**Density of states near the Fermi level, distance to the site's neighbours and change in volume per atom of point defects in crystals that contain tin**

This table lists the density of states near the Fermi level, distance to the site's neighbours and change in volume per atom of 9 point defects in crystals that contain tin. We calculate all values with optB88-vdW in CP2K 2026.2.

```json
[
  {"crystal": "GeSn6C5", "crystal structure": "P3m1", "defect": "16.7% Ga", "DOS within 0.4 eV of the Fermi level (states/eV per atom)": 0.1, "mean distance to neighbours (Å)": 2.1083, "change in volume (%)": -3.5},
  {"crystal": "Sn", "crystal structure": "diamond", "defect": "B-doped, cell of 32 atoms", "DOS within 0.4 eV of the Fermi level (states/eV per atom)": 0.1, "mean distance to neighbours (Å)": 2.3794, "change in volume (%)": -4.5},
  {"crystal": "PtSnSe4", "crystal structure": "P2/m", "defect": "Zr-doped, cell of 24 atoms", "DOS within 0.4 eV of the Fermi level (states/eV per atom)": 0.2, "mean distance to neighbours (Å)": 2.7363, "change in volume (%)": 0.3},
  {"crystal": "Ge3Sn", "crystal structure": "P6_3mc", "defect": "25% Al", "DOS within 0.4 eV of the Fermi level (states/eV per atom)": 0.2, "mean distance to neighbours (Å)": 2.5473, "change in volume (%)": -2.7},
  {"crystal": "GeSn", "crystal structure": "P3m1", "defect": "Sb-doped, cell of 24 atoms", "DOS within 0.4 eV of the Fermi level (states/eV per atom)": 0.2, "mean distance to neighbours (Å)": 2.8115, "change in volume (%)": 2.5},
  {"crystal": "HfTiSn2S8", "crystal structure": "Cm", "defect": "Bi-doped, cell of 24 atoms", "DOS within 0.4 eV of the Fermi level (states/eV per atom)": 0.2, "mean distance to neighbours (Å)": 2.7294, "change in volume (%)": 1.5},
  {"crystal": "TiPt2SnSe8", "crystal structure": "P3m1", "defect": "Al-doped, cell of 48 atoms", "DOS within 0.4 eV of the Fermi level (states/eV per atom)": 0.3, "mean distance to neighbours (Å)": 2.6024, "change in volume (%)": -2.2},
  {"crystal": "NbSnSe2S2", "crystal structure": "P3m1", "defect": "Ta-doped, cell of 24 atoms", "DOS within 0.4 eV of the Fermi level (states/eV per atom)": 0.4, "mean distance to neighbours (Å)": 2.5781, "change in volume (%)": 0.0},
  {"crystal": "NbSnS4", "crystal structure": "P-3m1", "defect": "Al-doped, cell of 24 atoms", "DOS within 0.4 eV of the Fermi level (states/eV per atom)": 0.5, "mean distance to neighbours (Å)": 2.4346, "change in volume (%)": -3.8}
]
```

The change in volume per atom ranges from -4.5 % for B-doped Sn to 2.5 % for Sb-doped GeSn. In most cases, a crystal whose distance to the site's neighbours is larger also has a larger change in volume per atom. B-doped Sn breaks the pattern relative to GeSn6C5 with 16.7% Ga. Its distance to the site's neighbours is larger (2.3794 Å against 2.1083 Å), while its change in volume per atom is smaller (-4.5 % against -3.5 %).